Calculated band gaps of crystals that contain oxygen

For 13 crystals that contain oxygen, the band gaps below were computed with HSEsol using VASP 6.6.1. All structures had been relaxed with r2SCAN first. The mean atomic mass follows directly from the formula.

| crystal | structure | mean atomic mass (u) | band gap (eV) |
|---|---|---|---|
| La2Hf2O7 | Fd-3m | 67.9 | 6.0 |
| SrCaTa2O6 | Imm2 | 58.6 | 0.0 |
| Sr2MgTeO6 | Fm-3m | 42.3 | 4.2 |
| Sc2GaInO6 | R3 | 37.0 | 4.8 |
| MgZnO2 | I4_1/amd | 30.4 | 3.6 |
| Mg2SiGeO6 | R3 | 24.5 | 5.6 |
| Nb3MoO8 | Cmmm | 41.9 | 0.0 |
| TiSnPb2O6 | I4mm | 67.7 | 3.5 |
| PtO | P4_2/mmc | 105.5 | 0.9 |
| ScTaN2O | Cmmm | 54.0 | 2.5 |
| TaNO | P2_1/c | 70.3 | 3.0 |
| HfO2 | Pca2_1 | 70.2 | 5.9 |
| CdO | wurtzite | 64.2 | 1.0 |

These data show no clear trend of mean atomic mass with band gap.